A look at maximum gap near the Fermi level and defect formation energy in point defects in crystals that contain lead

For 12 point defects in crystals that contain lead, the maximum gap near the Fermi level and defect formation energy listed here come from calculations with PBEsol, carried out in GPAW.

```
crystal,crystal structure,defect,max. gap near the Fermi level (eV),defect formation energy (eV)
ZrTi2Pb3O9,Pm,"Zr-on-Pb antisite (4-fold site), cell of 30 atoms",2.591,-2.55
PbCl2,Pnma,"Cl vacancy (4-fold site), cell of 23 atoms",2.316,3.12
TiSnPb2O6,Amm2,"O vacancy (site 5 of 5), cell of 29 atoms",1.963,2.78
WMoPb2O8,I-4,"H interstitial, cell of 25 atoms",1.887,0.93
MgPbO2,P4/nmm,"Pb-on-Mg antisite, cell of 32 atoms",1.808,4.01
ZrPbS2F2,–,"Pb-on-Zr antisite, sheet, cell of 24 atoms",1.635,5.89
PbGeO3,C2/m,"Ne interstitial, cell of 31 atoms",1.334,1.51
Pb2SeS,P3m1,"Se-on-S antisite, cell of 36 atoms",0.968,-0.02
PbTe,rock salt,"O interstitial, cell of 33 atoms",0.430,-0.59
Sn3PbO8,Cmmm,"Sn vacancy (site 1 of 2), cell of 23 atoms",0.411,12.40
CdPbSeS,R3m,"S vacancy, cell of 27 atoms",0.338,2.17
MgPb3S4,R-3m,"Pb vacancy (site 1 of 2), cell of 31 atoms",0.321,2.18
```

The maximum gap near the Fermi level spans a range from 0.321 eV for the Pb vacancy in MgPb3S4 up to 2.591 eV for the Zr-on-Pb antisite in ZrTi2Pb3O9. No consistent relation between the defect formation energy and the maximum gap near the Fermi level emerges from these values. Averaged over the 4 crystals that contain sulfur, the maximum gap near the Fermi level comes to 0.816 eV. The remaining crystals average 1.593 eV. Each defect is neutral, and its energy is given for atoms traded with the pure elements.